The entries in the table are the density of states near the Fermi level and Fermi velocity of 15 crystals of two elements, computed with rSCAN in VASP 6.6.1. The geometries entering these calculations come from an earlier relaxation with r2SCAN. Unlike the other columns, the mean atomic mass needs no calculation. It is fixed by the formula alone.

| crystal | structure | DOS within 0.2 eV of the Fermi level (states/eV per atom) | mean Fermi velocity (×10⁵ m/s) | mean atomic mass (u) |
|---|---|---|---|---|
| NiAg2 | Immm | 0.6 | 4.53 | 91 |
| NiIr2 | Immm | 1.1 | 3.74 | 148 |
| TiH2 | I4/mmm | 0.3 | 2.61 | 17 |
| LiCu3 | I4/mmm | 0.3 | 9.38 | 49 |
| AlAu | Cmmm | 0.2 | 13.67 | 112 |
| NiIr2 | CdI2 type | 1.2 | 4.23 | 148 |
| IrO2 | fluorite | 0.4 | 4.71 | 75 |
| LiAg3 | I4/mmm | 0.3 | 11.28 | 83 |
| InAu | P4/mmm | 0.3 | 13.61 | 156 |
| Ag3Bi | Pmm2 | 0.3 | 9.84 | 133 |
| Pt2Si | I4/mmm | 0.2 | 11.11 | 139 |
| AgW | Pmma | 0.7 | 4.59 | 146 |
| AlMo3 | Immm | 0.7 | 3.94 | 79 |
| NiRu2 | Immm | 0.9 | 3.94 | 87 |
| NaHg | CsCl type | 0.4 | 10.81 | 112 |

There is a general tendency in the table for the density of states near the Fermi level to be lower when the Fermi velocity is higher. AgW and TiH2 go against this trend. AgW has the higher Fermi velocity of the two (4.59 ×10⁵ m/s against 2.61 ×10⁵ m/s), yet its density of states near the Fermi level, 0.7 states/eV per atom, is higher than that of TiH2, 0.3 states/eV per atom.